Crystals of space group P-3m1: density and formation energy

The table lists the density and formation energy of 15 crystals of space group P-3m1. All values were calculated with rev-vdW-DF2 in VASP 6.6.1.

```
crystal,density (g/cm³),formation energy (eV/atom)
Ga2Ge2S5,4.2,-0.507
TiPdTe4,7.0,-0.482
GeSb4S4,5.1,-0.253
NbSiC2,5.1,0.135
Ga2Sn2Te5,6.4,-0.213
Zn2Sb2O5,6.3,-1.133
SiPbC2,7.4,1.046
GeSb4Te4,6.4,-0.089
GePbC,7.8,0.866
TaWSe4,8.8,-0.667
HfTiSe4,6.5,-1.233
NbSnS4,4.5,-0.800
GeSb4Se4,6.0,-0.203
TaMoTe4,8.3,-0.274
Co2PtSi6,6.4,-0.443
```

At the two ends of the range of formation energy stood SiPbC2 with 1.046 eV/atom and HfTiSe4 with -1.233 eV/atom. The formation energy and the density showed no clear relation in this table. For the series GeSb4S4 -0.253 eV/atom, GeSb4Se4 -0.203 eV/atom, GeSb4Te4 -0.089 eV/atom, where one element was replaced by the next heavier one in its group each time, the formation energy rose throughout.